**Computed lattice parameter c and band gap for a set of crystals of space group Pmmm that contain bromine**

We calculated the lattice parameter c and band gap of 9 crystals of space group Pmmm that contain bromine at the PBEsol level with Quantum ESPRESSO 7.5. The values are listed in the table below.

| crystal | c (Å) | band gap (eV) |
|---|---|---|
| CsCaI2Br | 8.236 | 3.6 |
| CsSnI2Br | 8.222 | 1.4 |
| CsGeI2Br | 7.965 | 1.4 |
| CsCdI2Br | 7.955 | 1.3 |
| MgAgHBr2 | 7.461 | 1.9 |
| NaMgHBr2 | 7.448 | 3.5 |
| Ti2BrNF2 | 6.977 | 0.0 |
| CsPbIBrCl | 6.296 | 1.3 |
| Y2PBrCl2 | 5.472 | 0.0 |

There is a broad tendency for the lattice parameter c to increase with the band gap: entries with a larger band gap mostly show a larger lattice parameter c. NaMgHBr2 and CsSnI2Br depart from this trend: NaMgHBr2 has the larger band gap (3.5 eV against 1.4 eV), yet its lattice parameter c is smaller (7.448 Å against 8.222 Å).